Here are bulk modulus and lattice parameter a for 6 crystals of space group P4/mmm that contain fluorine. None of these are measured. They were calculated with LDA in SIESTA 5.4.2. Unlike the other columns, the mean atomic mass is not computed. The formula gives it.

| crystal | bulk modulus (GPa) | a (Å) | mean atomic mass (u) |
|---|---|---|---|
| AlCdS2F | 107 | 4.68 | 45 |
| AlSnS2F | 99 | 4.73 | 46 |
| SrAlS2F | 92 | 4.76 | 40 |
| AlPbS2F | 98 | 4.77 | 63 |
| BaAlS2F | 85 | 4.81 | 49 |
| Sr2AsF | 53 | 4.94 | 67 |

The lattice parameter a ranges from 4.68 Å for AlCdS2F to 4.94 Å for Sr2AsF. Bulk modulus and lattice parameter a tend to move in opposite directions. Where the bulk modulus is higher, the lattice parameter a is usually smaller. The tendency does not hold for AlPbS2F and SrAlS2F. The bulk modulus is 98 GPa for AlPbS2F and 92 GPa for SrAlS2F. The lattice parameter a is 4.77 Å for AlPbS2F and 4.76 Å for SrAlS2F, so larger for AlPbS2F.